For 8 crystals of space group Cm, the mean nearest-neighbour distance, minimum direct gap and density were calculated with GFN1-xTB, using tblite. The results are gathered in the table below. The mean atomic mass follows from the formula alone, so it is not among the calculated results.

| crystal | mean nearest-neighbour distance (Å) | minimum direct gap (eV) | density (g/cm³) | mean atomic mass (u) |
|---|---|---|---|---|
| B8PN7 | 1.589 | 4.248 | 3.4 | 13.5 |
| W4TeS7 | 2.440 | 1.878 | 8.6 | 90.6 |
| W2MoSe2S4 | 2.446 | 1.752 | 7.8 | 83.3 |
| W2Se3S | 2.468 | 1.704 | 9.7 | 106.1 |
| Si4Ge | 2.429 | 0.807 | 2.7 | 37.0 |
| Si3Ge2 | 2.442 | 0.687 | 3.3 | 45.9 |
| ZrSeS | 2.570 | 0.516 | 4.4 | 67.4 |
| InB4P5 | 2.046 | 0.455 | 3.6 | 31.3 |

- Of all the crystals listed, ZrSeS has the largest mean nearest-neighbour distance, at 2.570 Å. The smallest mean nearest-neighbour distance belongs to B8PN7, at 1.589 Å.
- There is a tendency in the table for the mean nearest-neighbour distance to be larger where the mean atomic mass is higher.
- W4TeS7 and ZrSeS are one example that goes against this tendency. W4TeS7 has the higher mean atomic mass (90.6 u against 67.4 u), but its mean nearest-neighbour distance is smaller: 2.440 Å against 2.570 Å.